**Density, mean nearest-neighbour distance and formation energy across crystals that contain tellurium**

The numbers in this table are calculated, not measured: density, mean nearest-neighbour distance and formation energy for 7 crystals that contain tellurium, from optB88-vdW runs in CP2K 2026.2. Mean atomic mass comes straight from the formula, not from the calculations.

\begin{tabular}{lrrrr}
\hline
crystal & density (g/cm³) & mean atomic mass (u) & mean nearest-neighbour distance (Å) & formation energy (eV/atom) \\
\hline
In2TeS (Ima2) & 5.328 & 97 & 2.86 & -0.42 \\
Y4Te3 (R-3m) & 5.723 & 105 & 3.07 & -1.21 \\
Cd3TeS2 (C2/m) & 6.115 & 88 & 2.75 & -0.57 \\
Pb2Bi2Te5 (P-3m1) & 7.233 & 163 & 3.13 & -0.29 \\
KLaTe2 (R-3m) & 4.617 & 108 & 3.33 & -1.58 \\
Sb4Te5Se (R-3m) & 5.931 & 120 & 3.08 & -0.15 \\
Ti2TeSeC (Cmcm) & 4.755 & 63 & 2.35 & -0.67 \\
\hline
\end{tabular}

The density runs from 4.617 g/cm³ for KLaTe2 up to 7.233 g/cm³ for Pb2Bi2Te5. Formation energy and density tend to go up together here: where the formation energy is higher, the density is mostly higher as well. Not every pair follows it. For In2TeS the formation energy is −0.42 eV/atom and for Y4Te3 it is −1.21 eV/atom, but the density of In2TeS (5.328 g/cm³) is lower than that of Y4Te3 (5.723 g/cm³).